The following table gives calculated values for 8 crystals of space group R-3m. The minimum optical phonon frequency, elastic constant C11, elastic constant C13 and elastic constant C12 were computed with WC, and all runs were performed with SIESTA 5.4.2.

```
crystal	min. optical phonon at Γ (cm⁻¹)	C11 (GPa)	C13 (GPa)	C12 (GPa)
BaPbH6	-164	69	6	17
Na4HgSb2	27	39	7	10
In2BrCl	46	33	22	17
ZnSnS2	48	109	65	61
Pb2SO	59	120	64	61
LiSbSe2	78	95	29	27
CaPbF4	88	115	71	67
MgHgO2	122	140	57	48
```

Crystals with a higher elastic constant C11 tend to have a higher minimum optical phonon frequency as well, although the relation is not strict. This does not hold for BaPbH6 and In2BrCl. The elastic constant C11 is 69 GPa for BaPbH6 and 33 GPa for In2BrCl, while the minimum optical phonon frequency is -164 cm⁻¹ and 46 cm⁻¹, so the minimum optical phonon frequency of BaPbH6 is lower. Among all entries, the minimum optical phonon frequency is highest for MgHgO2, with 122 cm⁻¹, and lowest for BaPbH6, with -164 cm⁻¹. In the phonon table, negative frequencies denote imaginary modes, which indicate that the structure is not stable in this form.